### Computed defect formation energy, gap between filled and empty levels and maximum atomic spin moment across point defects in crystals that contain carbon

Below you'll find defect formation energy, gap between filled and empty levels and maximum atomic spin moment of 6 point defects in crystals that contain carbon, as calculated with PBEsol in the unnamed code.

| crystal | crystal structure | defect | defect formation energy (eV) | gap between filled and empty levels (eV) | max. spin moment of an atom (μB) |
|---|---|---|---|---|---|
| BC2N | P222_1 | N interstitial, −0.8% biaxial strain in the (010) plane, cell of 65 atoms | 7.601 | 0.84 | 0.2 |
| NiCN2 | Cmcm | C-on-Ni antisite, cell of 32 atoms | 2.381 | 0.09 | 1.2 |
| GeC | P3m1 | Ge vacancy (site 4 of 5), cell of 29 atoms | 7.793 | 0.00 | 0.4 |
| Si4SnC5 | Cm | Si vacancy (site 4 of 4), cell of 29 atoms | 8.210 | 0.00 | 0.3 |
| CsCN | Amm2 | C-on-N antisite, cell of 36 atoms | 4.814 | 0.90 | 0.2 |
| SiC | R3m | Si vacancy (site 2 of 5), cell of 69 atoms | 8.228 | 0.00 | 0.3 |

The 3 crystals that contain nitrogen have a mean gap between filled and empty levels of 0.61 eV, the others one of 0.00 eV. Mostly, the crystals with a higher defect formation energy show a smaller gap between filled and empty levels. Against the tendency, the N interstitial in BC2N and the C-on-Ni antisite in NiCN2 stand the other way round in gap between filled and empty levels: the N interstitial in BC2N has the higher defect formation energy (7.601 eV vs. 2.381 eV), but a gap between filled and empty levels of 0.84 eV, which is larger than 0.09 eV. Defect energies are for the neutral state, taking the pure elements as the source and sink of atoms.